For 20 crystals that contain silver, the volume per atom, density of states near the Fermi level and formation energy were calculated with PBE, using VASP, and are collected in the table. No calculation is involved in the mean atomic mass, which is fixed by the formula.

```json
[
  {"crystal": "Fe2Ni3Ag3", "structure": "P4mm", "mean atomic mass (u)": 76.4, "volume per atom (Å³)": 13.90, "DOS within 0.2 eV of the Fermi level (states/eV per atom)": 1.2, "formation energy (eV/atom)": 0.217},
  {"crystal": "Al4AgPtRu2", "structure": "R-3m", "mean atomic mass (u)": 76.6, "volume per atom (Å³)": 14.31, "DOS within 0.2 eV of the Fermi level (states/eV per atom)": 0.6, "formation energy (eV/atom)": -0.572},
  {"crystal": "NiAg", "structure": "R-3m", "mean atomic mass (u)": 83.3, "volume per atom (Å³)": 14.34, "DOS within 0.2 eV of the Fermi level (states/eV per atom)": 1.0, "formation energy (eV/atom)": 0.268},
  {"crystal": "CoCu2Ag3", "structure": "P4mm", "mean atomic mass (u)": 84.9, "volume per atom (Å³)": 14.75, "DOS within 0.2 eV of the Fermi level (states/eV per atom)": 0.7, "formation energy (eV/atom)": 0.164},
  {"crystal": "AlCo2Ag2As", "structure": "P3m1", "mean atomic mass (u)": 72.6, "volume per atom (Å³)": 15.36, "DOS within 0.2 eV of the Fermi level (states/eV per atom)": 0.7, "formation energy (eV/atom)": 0.056},
  {"crystal": "Cu2AgSn", "structure": "P2_1/m", "mean atomic mass (u)": 88.4, "volume per atom (Å³)": 16.29, "DOS within 0.2 eV of the Fermi level (states/eV per atom)": 0.3, "formation energy (eV/atom)": 0.042},
  {"crystal": "AgW4", "structure": "Fmmm", "mean atomic mass (u)": 168.6, "volume per atom (Å³)": 16.44, "DOS within 0.2 eV of the Fermi level (states/eV per atom)": 0.5, "formation energy (eV/atom)": 0.260},
  {"crystal": "AgMo", "structure": "Pmma", "mean atomic mass (u)": 101.9, "volume per atom (Å³)": 16.51, "DOS within 0.2 eV of the Fermi level (states/eV per atom)": 0.9, "formation energy (eV/atom)": 0.507},
  {"crystal": "AlAg", "structure": "CsCl type", "mean atomic mass (u)": 67.4, "volume per atom (Å³)": 16.95, "DOS within 0.2 eV of the Fermi level (states/eV per atom)": 0.4, "formation energy (eV/atom)": 0.033},
  {"crystal": "InCuAg2", "structure": "P3m1", "mean atomic mass (u)": 98.5, "volume per atom (Å³)": 18.03, "DOS within 0.2 eV of the Fermi level (states/eV per atom)": 0.3, "formation energy (eV/atom)": 0.107},
  {"crystal": "CuAg2Sn", "structure": "P-6m2", "mean atomic mass (u)": 99.5, "volume per atom (Å³)": 18.87, "DOS within 0.2 eV of the Fermi level (states/eV per atom)": 0.3, "formation energy (eV/atom)": 0.176},
  {"crystal": "Cu2AgAuSn2", "structure": "I4mm", "mean atomic mass (u)": 111.6, "volume per atom (Å³)": 18.89, "DOS within 0.2 eV of the Fermi level (states/eV per atom)": 0.3, "formation energy (eV/atom)": -0.027},
  {"crystal": "In3Ag7", "structure": "C2", "mean atomic mass (u)": 110.0, "volume per atom (Å³)": 19.36, "DOS within 0.2 eV of the Fermi level (states/eV per atom)": 0.3, "formation energy (eV/atom)": -0.037},
  {"crystal": "Ag2AuSn", "structure": "Heusler", "mean atomic mass (u)": 132.9, "volume per atom (Å³)": 19.65, "DOS within 0.2 eV of the Fermi level (states/eV per atom)": 0.3, "formation energy (eV/atom)": 0.001},
  {"crystal": "Ag2Hg", "structure": "P6_3/mmc", "mean atomic mass (u)": 138.8, "volume per atom (Å³)": 19.68, "DOS within 0.2 eV of the Fermi level (states/eV per atom)": 0.3, "formation energy (eV/atom)": 0.079},
  {"crystal": "InAg2", "structure": "P6_3/mmc", "mean atomic mass (u)": 110.2, "volume per atom (Å³)": 19.76, "DOS within 0.2 eV of the Fermi level (states/eV per atom)": 0.3, "formation energy (eV/atom)": -0.006},
  {"crystal": "AgHg", "structure": "P2_13", "mean atomic mass (u)": 154.2, "volume per atom (Å³)": 21.08, "DOS within 0.2 eV of the Fermi level (states/eV per atom)": 0.3, "formation energy (eV/atom)": 0.087},
  {"crystal": "Ag4Bi", "structure": "Ccce", "mean atomic mass (u)": 128.1, "volume per atom (Å³)": 22.03, "DOS within 0.2 eV of the Fermi level (states/eV per atom)": 0.3, "formation energy (eV/atom)": 0.123},
  {"crystal": "Ag4AsI", "structure": "I4/mmm", "mean atomic mass (u)": 105.6, "volume per atom (Å³)": 23.87, "DOS within 0.2 eV of the Fermi level (states/eV per atom)": 0.4, "formation energy (eV/atom)": 0.245},
  {"crystal": "Ag2Bi3", "structure": "P-3m1", "mean atomic mass (u)": 168.5, "volume per atom (Å³)": 28.10, "DOS within 0.2 eV of the Fermi level (states/eV per atom)": 0.4, "formation energy (eV/atom)": 0.085}
]
```

Where the volume per atom is larger, the mean atomic mass is usually higher too. One exception is given by Ag4AsI and AgW4, with values of volume per atom of 23.87 Å³ and 16.44 Å³ and values of mean atomic mass of 105.6 u and 168.6 u. Here the crystal with the larger volume per atom, Ag4AsI, has the lower mean atomic mass. Another exception is found for AlAg and CoCu2Ag3. Although AlAg has the larger volume per atom (16.95 Å³ against 14.75 Å³), its mean atomic mass of 67.4 u is lower than that of CoCu2Ag3 (84.9 u). Averaged over the 3 crystals that contain aluminium, the volume per atom is 15.54 Å³. The remaining crystals average 18.91 Å³.